# Data for point defects in crystals that contain copper: change in volume per atom and maximum gap near the Fermi level

The following table contains calculated values of the change in volume per atom and maximum gap near the Fermi level for 11 point defects in crystals that contain copper. The calculations were carried out in VASP with r2SCAN.

| crystal | crystal structure | defect | change in volume (%) | max. gap near the Fermi level (eV) |
|---|---|---|---|---|
| Cu2ZnSnS4 | I-42m | Ag-doped, cell of 32 atoms | 1.1 | 0.4 |
| Cu2O | Pn-3m | 25% Mg | 7.0 | 0.7 |
| TaCuS3 | Pnma | Nb-doped, cell of 40 atoms | -0.1 | 0.6 |
| CrCuS2 | R3m | Sn-doped, cell of 28 atoms | 3.2 | 0.4 |
| GaCuSe2 | I-42d | 25% Si | 0.9 | 0.2 |
| InCuSe2 | I-42d | Sc-doped, cell of 32 atoms | -0.2 | 0.3 |
| ScCuSe2 | I-42d | 25% Cd | 0.3 | 1.5 |
| ZnCu2GeSe4 | I-42m | 12.5% Pb | 5.5 | 0.3 |
| CuCSN | R3m | 25% Cd | 14.5 | 1.3 |
| Cr4AlCuSe8 | F-43m | 12.5% I | 4.7 | 0.5 |
| CdCu2SnS4 | I-42m | Pb-doped, cell of 32 atoms | 1.1 | 0.5 |

The change in volume per atom and the maximum gap near the Fermi level do not appear to be related in any clear way here. The largest maximum gap near the Fermi level in the table is found for ScCuSe2 with 25% Cd (1.5 eV), the smallest for GaCuSe2 with 25% Si (0.2 eV).